Using CP2K with PBE+D3(BJ), the density and volume per atom were calculated for 12 crystals that contain tin, and the results are gathered in the table. The mean atomic mass is included for reference. It follows from the formula and is not an outcome of the calculations.

| crystal | structure | density (g/cm³) | mean atomic mass (u) | volume per atom (Å³) |
|---|---|---|---|---|
| GeSnPbC | P-4m2 | 7.15 | 102.6 | 23.843 |
| Sn4As3 | R-3m | 6.56 | 99.9 | 25.300 |
| Sn6As3P | R-3m | 5.34 | 96.8 | 30.112 |
| SnPbSO2 | I4mm | 7.46 | 78.0 | 17.356 |
| Sn2SeS3 | Imm2 | 4.70 | 68.8 | 24.290 |
| SnS2 | P6_3/mmc | 4.64 | 60.9 | 21.828 |
| SnS2 | P6_3mc | 4.50 | 60.9 | 22.499 |
| BaCuSnO4 | I4mm | 6.40 | 54.8 | 14.207 |
| GeSnS4 | P2/m | 4.23 | 53.3 | 20.900 |
| SrSnO3 | Imma | 6.11 | 50.9 | 13.824 |
| SnO2 | P6_222 | 3.63 | 50.2 | 22.955 |
| Li5AlAgSn | R3m | 3.68 | 36.0 | 16.247 |

Of all entries, Sn6As3P shows the largest volume per atom, 30.112 Å³, and SrSnO3 the smallest, 13.824 Å³. Broadly, crystals with a higher mean atomic mass also tend to have a larger volume per atom. SnPbSO2 does not fit this tendency: its mean atomic mass is higher than that of SnO2 (78.0 u against 50.2 u), yet its volume per atom is smaller (17.356 Å³ against 22.955 Å³). We see a further exception when comparing GeSnPbC with Sn6As3P. The mean atomic mass is higher for GeSnPbC than for Sn6As3P (102.6 u and 96.8 u), whereas the volume per atom of GeSnPbC, 23.843 Å³, is smaller than the 30.112 Å³ of Sn6As3P. Of the crystals in the table, 4 contain oxygen. Their mean volume per atom is 17.085 Å³, against 23.127 Å³ for the others.